# Table of density of states near the Fermi level and work function for films with (001) faces

The following 9 films with (001) faces were calculated with PBEsol in SIESTA 5.4.2, and the table gives their density of states near the Fermi level and work function. Geometry relaxation had been carried out with PBE and was not repeated here.

```
crystal       crystal structure                     film  DOS within 0.2 eV of the Fermi level (states/eV per atom)  work function (eV)
ScSb(001)             rock salt                    8.8 Å                                                        0.2                 4.1
Hf2TaC3(001)             I4/mmm                   13.7 Å                                                        0.2                 3.3
AlPt(001)                 P2_13                    7.4 Å                                                        0.3                 4.5
HfTa2C3(001)                  –  10 Å, Ta at the surface                                                        0.4                 4.2
ZrN(001)              rock salt                    9.2 Å                                                        0.4                 2.0
NiPdSi2(001)             P2_1/m                    5.9 Å                                                        0.6                 4.5
In(001)                     bcc                    5.7 Å                                                        0.6                 3.9
MnSi(001)                 P2_13                    6.8 Å                                                        0.6                 4.2
W(001)                      bcc                   15.9 Å                                                        0.8                 3.7
```

The density of states near the Fermi level and the work function show no consistent trend with respect to each other here.